I calculated the defect formation energy and density of states near the Fermi level of 7 point defects in crystals that contain titanium with PBEsol, using VASP, and the values are collected in the table below.

| crystal | crystal structure | defect | defect formation energy (eV) | DOS within 0.4 eV of the Fermi level (states/eV per atom) |
|---|---|---|---|---|
| ZrHfTiN3 | P3m1 | Zr vacancy, cell of 23 atoms | 3.135 | 0.3 |
| Ti3CN2 | P-3m1 | B interstitial, cell of 25 atoms | 2.852 | 0.3 |
| TiN | NiAs type | N vacancy, cell of 35 atoms | 2.789 | 0.4 |
| Ti4HgPbC2 | P-6m2 | Ti interstitial, cell of 33 atoms | 3.872 | 0.5 |
| TiTaAl6 | P-6m2 | Ta-on-Al antisite (site 1 of 2), cell of 24 atoms | 0.116 | 0.6 |
| Ti2SiGe | Pmmm | Si vacancy, cell of 31 atoms | 2.102 | 0.7 |
| Ti2AlCu | P4/mmm | N interstitial, cell of 33 atoms | −2.605 | 0.9 |

Where the defect formation energy is higher, the density of states near the Fermi level is mostly lower. One case that goes against this is the Ti interstitial in Ti4HgPbC2 and the B interstitial in Ti3CN2: the Ti interstitial in Ti4HgPbC2 has the higher defect formation energy of the two (3.872 eV against 2.852 eV), yet its density of states near the Fermi level of 0.5 states/eV per atom is higher than the 0.3 states/eV per atom of the B interstitial in Ti3CN2. Among the 3 crystals that contain nitrogen, the mean defect formation energy is 2.925 eV, compared with 0.871 eV for the remaining ones. The Ti interstitial in Ti4HgPbC2 comes out on top in defect formation energy at 3.872 eV, while the N interstitial in Ti2AlCu sits at the bottom with −2.605 eV. The defects are neutral, and their energies are for atoms exchanged with the pure elements.